I calculated the maximum gap near the Fermi level and maximum atomic spin moment of 13 point defects in crystals that contain iodine with HSE06@PBE, running GPAW, and set out the values in the table below. The atomic positions and cell shapes are those obtained by an earlier relaxation with PBEsol.

| crystal | crystal structure | defect | max. gap near the Fermi level (eV) | max. spin moment of an atom (μB) |
|---|---|---|---|---|
| Na3Ca2LiI2N2 | Fmmm | Sb-doped, cell of 30 atoms | 1.125 | 0.2 |
| CsI3 | Pnma | S-doped, cell of 32 atoms | 1.298 | 0.2 |
| RbPb2I5 | I4/mcm | 5% Se | 1.650 | 0.3 |
| SrLi4Se2I2 | P4/mmm | I vacancy (4-fold site), cell of 35 atoms | 1.890 | 0.0 |
| CdI2 | – | 14.3% Al, sheet | 2.275 | 0.3 |
| Ca2IN | R-3m | Ca vacancy, cell of 27 atoms | 2.452 | 0.2 |
| KNaI2 | R-3m | Te-doped, cell of 28 atoms | 2.705 | 0.3 |
| Rb2ICl | P4/mmm | Se-doped, cell of 32 atoms | 2.820 | 0.3 |
| Li2IBr | P3m1 | Br vacancy, cell of 35 atoms | 2.841 | 0.0 |
| KI | Immm | 6.25% Te, −2.25% biaxial strain in the (110) plane | 2.854 | 0.3 |
| RbCdH2I3O | Cc | N-doped, cell of 32 atoms | 2.999 | 0.3 |
| Na3LiI4 | P-43m | Cd-doped, cell of 32 atoms | 3.005 | 0.2 |
| NaI | rock salt | I vacancy, cell of 31 atoms | 3.209 | 0.0 |

Of the crystals in the table, the I vacancy in NaI has the largest maximum gap near the Fermi level, 3.209 eV, and Sb-doped Na3Ca2LiI2N2 the smallest, 1.125 eV. For these crystals, maximum atomic spin moment and maximum gap near the Fermi level seem to vary independently of one another.